This table holds calculated maximum atomic spin moment and gap between filled and empty levels for 8 point defects in crystals that contain sulfur. The calculations used LDA and were run in GPAW 26.7.0. The crystal structures were relaxed beforehand with r2SCAN.

| crystal | crystal structure | defect | max. spin moment of an atom (μB) | gap between filled and empty levels (eV) |
|---|---|---|---|---|
| NaAuS | P6_3/mmc | S vacancy, cell of 23 atoms | 0.00 | 0.00 |
| ZnGa2S4 | I-4 | Sb-doped, cell of 35 atoms | 0.21 | 0.14 |
| FePS | P2_1/c | Mn-doped, cell of 36 atoms | 0.81 | 0.02 |
| MnS | R-3m | H interstitial, cell of 29 atoms | 3.98 | 0.29 |
| AgGaS2 | I-42d | Fe-doped, cell of 32 atoms | 3.30 | 0.14 |
| ZrPtSe2S2 | – | 8.33% I, sheet | 0.15 | 0.07 |
| NaHS | P2_1/m | H vacancy, cell of 35 atoms | 0.35 | 0.00 |
| Zn2SeS | R3m | Zn vacancy (next to 3 S and 1 Se), cell of 27 atoms | 0.00 | 0.00 |

Crystals with a larger gap between filled and empty levels mostly have a larger maximum atomic spin moment as well. The tendency does not hold for Sb-doped ZnGa2S4 and Mn-doped FePS. Here Sb-doped ZnGa2S4 has the larger gap between filled and empty levels, 0.14 eV against 0.02 eV, but a smaller maximum atomic spin moment, 0.21 μB against 0.81 μB. ZrPtSe2S2 with 8.33% I is another exception. It has the larger gap between filled and empty levels (0.07 eV against 0.00 eV for the H vacancy in NaHS), but its maximum atomic spin moment is smaller: 0.15 μB against 0.35 μB.